# Longitudinal speed of sound, density of states near the Fermi level and bulk modulus of crystals of two elements

We ran PBEsol calculations in SIESTA for 19 crystals of two elements. The table shows the resulting longitudinal speed of sound, density of states near the Fermi level and bulk modulus. The mean atomic mass follows directly from each formula.

```
crystal               longitudinal speed of sound (km/s)  mean atomic mass (u)  DOS within 0.2 eV of the Fermi level (states/eV per atom)  bulk modulus (GPa)
HfC (rock salt)                                     6.32                    95                                                      0.144               255.2
Nb3Pt (Pm-3n)                                       5.47                   118                                                      1.272               228.0
AgPd3 (Cmmm)                                        4.60                   107                                                      1.136               175.5
SrSi2 (R-3m)                                        5.98                    48                                                      0.228                59.2
LiPb (CsCl type)                                    2.57                   107                                                      0.335                36.1
MgAu (CsCl type)                                    3.70                   111                                                      0.277                94.5
Cu3Ge (Cu3Au type)                                  4.87                    66                                                      0.306               143.7
NaGe2 (CdI2 type)                                   3.70                    56                                                      0.457                31.7
CuPd3 (Pmmm)                                        4.86                    96                                                      1.369               196.7
Ta2S5 (Cmmm)                                        5.17                    75                                                      0.542                85.5
TaS (I4_1md)                                        5.50                   107                                                      0.466               219.3
Si5Pb (P3m1)                                        5.35                    58                                                      0.161                70.6
NaSn3 (Cu3Au type)                                  3.08                    95                                                      0.424                41.5
NbMo (Cmmm)                                         6.05                    94                                                      0.605               236.2
Al2Cu (antifluorite)                                6.64                    39                                                      0.278               102.0
CrN (rock salt)                                     7.16                    33                                                      1.220               208.7
ZrC (rock salt)                                     8.32                    52                                                      0.154               238.6
VMn (CsCl type)                                     7.74                    53                                                      0.361               276.7
SrCa (R-3m)                                         3.54                    64                                                      1.163                22.6
```

VMn has the highest bulk modulus here (276.7 GPa). SrCa has the lowest (22.6 GPa). Where the longitudinal speed of sound is higher, the bulk modulus is usually higher too. The tendency does not hold for SrSi2 compared with AgPd3. SrSi2 has the higher longitudinal speed of sound, 5.98 km/s against 4.60 km/s. Its bulk modulus of 59.2 GPa is still lower than the 175.5 GPa of AgPd3. The comparison of Al2Cu with Nb3Pt gives one more exception. Here Al2Cu has the higher longitudinal speed of sound of the two, at 6.64 km/s compared with 5.47 km/s. But Al2Cu has a lower bulk modulus, at 102.0 GPa compared with 228.0 GPa for Nb3Pt.